Crystals that contain strontium compared by volume per atom, band gap and density

For 10 crystals that contain strontium we calculated volume per atom, band gap and density with PBE+D3(BJ), using the unnamed code, and collected the results in the table. Unlike the other columns, the mean atomic mass comes from the formula and was not calculated.

| crystal | structure | volume per atom (Å³) | mean atomic mass (u) | band gap (eV) | density (g/cm³) |
|---|---|---|---|---|---|
| Sr2ZrHfO6 | P4/mmm | 14.18 | 54.09 | 3.6 | 6.34 |
| BaSrZrHfO6 | Pmmm | 14.46 | 59.07 | 3.5 | 6.78 |
| SrO | P4/nmm | 16.68 | 51.81 | 3.2 | 5.16 |
| SrSe2 | I4/mmm | 28.46 | 81.85 | 0.6 | 4.78 |
| SrPbAsI | Pmm2 | 45.25 | 124.16 | 0.2 | 4.56 |
| Sr2CdFe2Sb2O8 | I4/mmm | 13.87 | 51.39 | 0.0 | 6.15 |
| Sr3Fe2Br2O5 | I4/mmm | 16.37 | 51.20 | 0.0 | 5.19 |
| Sr2CaCu2As2O8 | I4/mmm | 13.40 | 41.35 | 0.0 | 5.12 |
| Sr2MgFe2Sb2O8 | I4/mmm | 13.39 | 45.52 | 0.0 | 5.65 |
| Sr2ZnFe2Sb2O8 | I4/mmm | 13.46 | 48.25 | 0.0 | 5.95 |

There is a tendency for the mean atomic mass to be higher in crystals whose volume per atom is larger. An exception appears with SrO (volume per atom 16.68 Å³, mean atomic mass 51.81 u) and BaSrZrHfO6 (volume per atom 14.46 Å³, mean atomic mass 59.07 u): the crystal with the larger volume per atom, SrO, has the lower mean atomic mass.

Likewise, Sr3Fe2Br2O5 has a larger volume per atom than Sr2ZrHfO6 (16.37 Å³ and 14.18 Å³), but the mean atomic mass of Sr3Fe2Br2O5 is lower, at 51.20 u for Sr3Fe2Br2O5 against 54.09 u for Sr2ZrHfO6. For the volume per atom, the two ends of the table are Sr2MgFe2Sb2O8 at 13.39 Å³ and SrPbAsI at 45.25 Å³.